Here we collect 9 films that contain oxygen. For each, the mean nearest-neighbour distance, minimum direct gap and electron affinity were calculated with r2SCAN, using the unnamed code.

| crystal | crystal structure | film | mean nearest-neighbour distance (Å) | minimum direct gap (eV) | electron affinity (eV) |
|---|---|---|---|---|---|
| PaYO4(110) | I4_1/amd | 7.5 Å | 2.19 | 3.42 | 1.82 |
| La5Bi5S2O18(001) | – | 10 Å, S at the surface | 2.16 | 0.72 | 5.40 |
| ScInO3(11-20) | R3c | 8.2 Å | 2.05 | 2.56 | 4.23 |
| ZrHfO4(001) | P-42_1m | 19.3 Å | 2.03 | 4.07 | 1.73 |
| In2WO6(001) | P4_2/mnm | 14.5 Å | 1.96 | 1.88 | 3.11 |
| CoAgO2(11-20) | R-3m | 7.1 Å | 1.91 | 0.28 | 4.47 |
| ZrTiO4(100) | Pmn2_1 | 3.9 Å | 1.84 | 4.71 | 3.19 |
| SiGeO4(010) | Cmmm | 15.3 Å | 1.79 | 3.13 | 4.92 |
| BeO(110) | P4_2/mnm | 14.7 Å | 1.59 | 6.14 | 1.31 |

The largest minimum direct gap in the table belongs to BeO(110) (6.14 eV). The smallest minimum direct gap belongs to CoAgO2(11-20) (0.28 eV). Crystals with a larger minimum direct gap mostly have a smaller electron affinity, although this is a tendency rather than a strict rule.

An exception appears with ZrTiO4(100) and PaYO4(110). The electron affinity of ZrTiO4(100) is larger (3.19 eV, against 1.82 eV for PaYO4(110)), even though ZrTiO4(100) has the larger minimum direct gap (4.71 eV, against 3.42 eV). Likewise, SiGeO4(010) and In2WO6(001) do not follow the tendency. With 3.13 eV, the minimum direct gap of SiGeO4(010) is larger than the 1.88 eV of In2WO6(001), but its electron affinity of 4.92 eV is larger than the 3.11 eV found for In2WO6(001).